**Minimum direct gaps of crystals of space group C2/m that contain oxygen**

Calculated with PBE0 in VASP 6.6.1: minimum direct gaps of 11 crystals of space group C2/m that contain oxygen. Before these calculations, all structures had been relaxed with r2SCAN. The formula alone gives the mean atomic mass. It is not an output of the calculations.

```
crystal     mean atomic mass (u)  minimum direct gap (eV)
HfNbO4                     55.90                     2.07
ScInCu2O4                  43.86                     3.46
TiSi3O8                    21.68                     4.30
Ti4Pb2O9F2                 46.34                     4.78
TiO2                       26.62                     5.21
HfTiO4                     48.39                     5.81
Si3CO8                     18.69                     5.89
Si3SnO8                    27.58                     6.24
Sc2Ti2O7                   27.06                     6.25
Si3GeO8                    23.74                     6.92
HfO2                       70.16                     7.65
```

Sorting by minimum direct gap does not bring out any clear order in mean atomic mass. 7.65 eV for HfO2 is the largest minimum direct gap listed. The smallest is 2.07 eV, for HfNbO4. HfTiO4 and Si3CO8 have nearly the same minimum direct gap, 5.81 eV and 5.89 eV. Their mean atomic mass differs clearly: 48.39 u against 18.69 u.